How films with (101) faces compare in surface energy and work function

Here are 7 films with (101) faces with their surface energy and work function. Every value comes from an LDA calculation run in SIESTA 5.4.2.

| crystal | crystal structure | film | surface energy (J/m²) | work function (eV) |
|---|---|---|---|---|
| Hf2Si(101) | I4/mcm | 6.0 Å | 2.6 | 3.34 |
| PdPb2(101) | I4/mcm | 8.9 Å | 0.8 | 4.09 |
| BaRh2As2(101) | I4/mmm | 3.8 Å | 1.3 | 4.32 |
| Fe2B(101) | I4/mcm | 7.9 Å | 3.6 | 4.52 |
| AlNi(101) | CsCl type | 12.2 Å | 2.1 | 4.80 |
| PdSi(101) | P4/nmm | 11.3 Å | 1.9 | 4.83 |
| CuO(101) | P4_2/mmc | 15.1 Å | 1.1 | 5.76 |

No crystal in the table exceeds the surface energy of Fe2B(101), at 3.6 J/m², and none falls below that of PdPb2(101), at 0.8 J/m². Sorting the crystals by work function does not bring any clear order to their surface energies.